### Calculated minimum optical phonon frequency and mean nearest-neighbour distance of crystals that contain sulfur

This table contains 17 crystals that contain sulfur together with their minimum optical phonon frequency and mean nearest-neighbour distance, each calculated with PET-MAD-S 1.6+D3(BJ) as implemented in UPET.

<table>
<tr><th>crystal</th><th>min. optical phonon at Γ (cm⁻¹)</th><th>mean nearest-neighbour distance (Å)</th></tr>
<tr><td>Be2Cd2SeS3 (Pmm2)</td><td>34.03</td><td>2.2951</td></tr>
<tr><td>ZnS (wurtzite)</td><td>67.66</td><td>2.3220</td></tr>
<tr><td>WMoS4 (P-6m2)</td><td>32.20</td><td>2.4061</td></tr>
<tr><td>WMoTeS3 (P3m1)</td><td>22.45</td><td>2.4642</td></tr>
<tr><td>Mg2Cd4TeS5 (P3m1)</td><td>25.89</td><td>2.5086</td></tr>
<tr><td>CsNa2CuS2 (P4mm)</td><td>-56.88</td><td>2.5741</td></tr>
<tr><td>Hg5Se2S3 (R3m)</td><td>16.06</td><td>2.5859</td></tr>
<tr><td>Hg5PbSe3S3 (Cm)</td><td>10.43</td><td>2.5949</td></tr>
<tr><td>ZrHf2Se3S3 (P3m1)</td><td>19.74</td><td>2.6047</td></tr>
<tr><td>ZrSeS (C2/m)</td><td>60.39</td><td>2.6054</td></tr>
<tr><td>Cd2TeS (P3m1)</td><td>34.83</td><td>2.6061</td></tr>
<tr><td>Sn4Se3S5 (P3m1)</td><td>17.66</td><td>2.6200</td></tr>
<tr><td>Rb2TaNbS6 (Fm-3m)</td><td>-88.13</td><td>2.6238</td></tr>
<tr><td>BiSb3Te3S3 (Cm)</td><td>22.31</td><td>2.6603</td></tr>
<tr><td>Sb4Te3S3 (Cm)</td><td>13.29</td><td>2.7607</td></tr>
<tr><td>Sb4Te4SeS (Cm)</td><td>35.08</td><td>2.8788</td></tr>
<tr><td>K2S (antifluorite)</td><td>130.19</td><td>3.1716</td></tr>
</table>

With 130.19 cm⁻¹, the minimum optical phonon frequency of K2S is the highest in the set. With -88.13 cm⁻¹, that of Rb2TaNbS6 is the lowest. The data give no indication of a systematic dependence of the minimum optical phonon frequency on the mean nearest-neighbour distance. A similar mean nearest-neighbour distance does not imply a similar minimum optical phonon frequency, as seen for CsNa2CuS2 (2.5741 Å, -56.88 cm⁻¹) and ZrSeS (2.6054 Å, 60.39 cm⁻¹). Frequencies are reported such that imaginary values carry a negative sign. Any negative entry therefore implies that the corresponding structure is unstable as given.